Calculations with PBEsol in CP2K were carried out for 12 crystals of space group P-3m1. The table gives the resulting band gap and effective hole mass. All calculations were performed on structures that had been relaxed beforehand with r2SCAN. The mean atomic mass is obtained from the composition and does not depend on the calculations.

| crystal | mean atomic mass (u) | band gap (eV) | hole mass (mₑ) |
|---|---|---|---|
| Y2O3 | 45 | 4.09 | 0.85 |
| YScAl2O6 | 28 | 3.86 | 1.15 |
| LuYAl2O6 | 41 | 3.46 | 1.22 |
| LaYAl2O6 | 38 | 3.41 | 1.54 |
| Sc2O3 | 28 | 3.38 | 0.79 |
| LaScAl2O6 | 33 | 3.34 | 1.52 |
| Ga2O3 | 37 | 2.22 | 0.78 |
| LaAl2BiO6 | 50 | 2.07 | 1.74 |
| Hf2N2O | 80 | 1.81 | 0.32 |
| Ce2HfO6 | 62 | 1.78 | 1.78 |
| Nb2SnO6 | 45 | 1.15 | 1.65 |
| Hf2SN2 | 83 | 0.83 | 0.40 |

The effective hole mass ranges from 0.32 mₑ for Hf2N2O to 1.78 mₑ for Ce2HfO6. Sorting the crystals by effective hole mass does not bring out any consistent trend in the band gap. The mean effective hole mass is 1.60 mₑ for the 3 crystals that contain lanthanum and 0.99 mₑ for all other crystals in the table.